## Crystals that contain aluminium and their computed band gaps

Below are band gaps of 7 crystals that contain aluminium. They come from PBE calculations run in ABINIT. The geometries used here were relaxed with PBEsol first. The mean atomic mass comes directly from the formula, not from the calculations.

```
crystal    structure  band gap (eV)  mean atomic mass (u)
AlNiCu          I4mm          0.000                  49.7
Sc3AlN4       I4/mmm          0.363                  27.2
AlBPN            R3m          0.774                  20.7
Sc4AlGaN6     P4/mmm          0.336                  30.0
AlGa2N3         Immm          1.353                  34.7
AlAg          P4/nmm          0.000                  67.4
AlNi            R-3m          0.000                  42.8
```

For the 4 crystals that contain nitrogen, the mean band gap is 0.707 eV. For the rest it is 0.000 eV. Sorting by the mean atomic mass roughly sorts the crystals by the band gap in reverse. One exception involves AlGa2N3 and Sc3AlN4. Of the two, AlGa2N3 has the higher mean atomic mass, 34.7 u to 27.2 u. Its band gap, at 1.353 eV, is larger than the 0.363 eV of Sc3AlN4.